### Table of formation energy and density of states near the Fermi level for crystals of space group I4/mmm

I calculated the formation energy and density of states near the Fermi level of 9 crystals of space group I4/mmm with PBEsol in GPAW 26.7.0, and the table below lists the results. The mean atomic mass is not a result of the calculations. It follows from the formula.

```
crystal	formation energy (eV/atom)	mean atomic mass (u)	DOS within 0.2 eV of the Fermi level (states/eV per atom)
Cu2Ir	0.1573	106.4	0.871
BaNi2As2	-0.6769	80.9	0.762
Zr2NbO6	-3.1373	41.3	0.512
Ti2NbN3	-1.6686	38.4	0.419
Nb4N3	-1.2045	59.1	0.403
CuAuSn	-0.1348	126.4	0.298
Au2Sn	-0.1315	170.9	0.284
Hf4CN3	-1.7145	96.0	0.262
TaGa3	-0.2331	97.5	0.193
```

The mean atomic mass and the formation energy tend to rise together in this table, although a few rows break the pattern. Compare Hf4CN3 and Nb4N3. The mean atomic mass of Hf4CN3 is higher (96.0 u against 59.1 u), and still its formation energy is lower (−1.7145 eV/atom against −1.2045 eV/atom).

The 3 crystals that contain niobium have a mean formation energy of −2.0035 eV/atom, the others one of −0.4556 eV/atom. Similar mean atomic mass, different formation energy: Hf4CN3 has 96.0 u and −1.7145 eV/atom, TaGa3 has 97.5 u and −0.2331 eV/atom. I get the lowest formation energy for Zr2NbO6 (−3.1373 eV/atom) and the highest formation energy for Cu2Ir (0.1573 eV/atom).